## Debye temperature and maximum zone-centre phonon frequency without LO shift of crystals of three elements

Below are Debye temperature and maximum zone-centre phonon frequency without LO shift of 13 crystals of three elements. All values were calculated with HISS using the unnamed plane-wave code.

| crystal | elastic Debye temperature (K) | max. phonon at Γ, no LO shift (cm⁻¹) |
|---|---|---|
| Y3AlO (Pm-3m) | 407.01 | 420.47 |
| In3BN4 (P-43m) | 537.15 | 728.28 |
| TaW2Mo (Heusler) | 351.71 | 238.95 |
| TiAlPt2 (P4/mmm) | 374.35 | 380.16 |
| TiAlAg2 (P4/mmm) | 281.98 | 236.61 |
| Y3InO (Pm-3m) | 342.46 | 389.67 |
| HfCdN2 (P3m1) | 388.43 | 701.19 |
| Mg2Sc6N (Fm-3m) | 492.48 | 387.83 |
| HfTi2C3 (Immm) | 765.84 | 719.31 |
| Mg2Sc6O (Fm-3m) | 473.39 | 334.31 |
| Y2C3N6 (C2/m) | 536.66 | 2172.37 |
| Y3GaO (Pm-3m) | 367.86 | 437.13 |
| CsBaBr3 (Pnma) | 118.46 | 147.49 |

Crystals with a higher Debye temperature mostly have a higher maximum zone-centre phonon frequency without LO shift as well. Compare Mg2Sc6O with Y3GaO: Debye temperature 473.39 K and 367.86 K, maximum zone-centre phonon frequency without LO shift 334.31 cm⁻¹ and 437.13 cm⁻¹. Here the higher Debye temperature comes with the lower maximum zone-centre phonon frequency without LO shift. The series Y3AlO 407.01 K, Y3GaO 367.86 K, Y3InO 342.46 K shows the Debye temperature falling steadily down the group.